Crystals of space group Pm that contain sulfur compared by minimum direct gaps

Using SIESTA 5.4.2 and the LDA method, we computed the minimum direct gaps for 13 crystals of space group Pm that contain sulfur, and the table gathers them in one place. The crystal structures used here had been relaxed beforehand with a different method, PBE+D3(BJ). The mean atomic mass in the table is not a result of the calculations. It follows directly from the chemical formula.

```
crystal      minimum direct gap (eV)  mean atomic mass (u)
Al8Se5S3                       1.101                    44
ZrTiSeS5                       0.555                    47
Mo2SeS3                        1.123                    61
ZrHfSeS5                       0.860                    64
Mo4Se3S5                       1.260                    65
Mo4TeSeS6                      1.125                    65
Ga8Se5S3                       0.956                    66
Mo4Te2Se3S3                    1.010                    81
GaIn3Se3S                      0.216                    85
W3MoSe3S5                      1.264                    87
In8Se5S3                       0.354                    88
Sb4Se3SI4                      1.287                   105
W3MoTe3Se4S                    0.827                   115
```

The largest minimum direct gap belongs to Sb4Se3SI4 (1.287 eV), while GaIn3Se3S has the smallest (0.216 eV). The minimum direct gap does not appear to follow the mean atomic mass in any clear way for this set of crystals.

Of the crystals in the table, 6 contain molybdenum. Their mean minimum direct gap is 1.101 eV, against 0.761 eV for the others. Along Al8Se5S3 1.101 eV, Ga8Se5S3 0.956 eV, In8Se5S3 0.354 eV, which differ only in one element taken from successive rows of the same group, the minimum direct gap decreases throughout.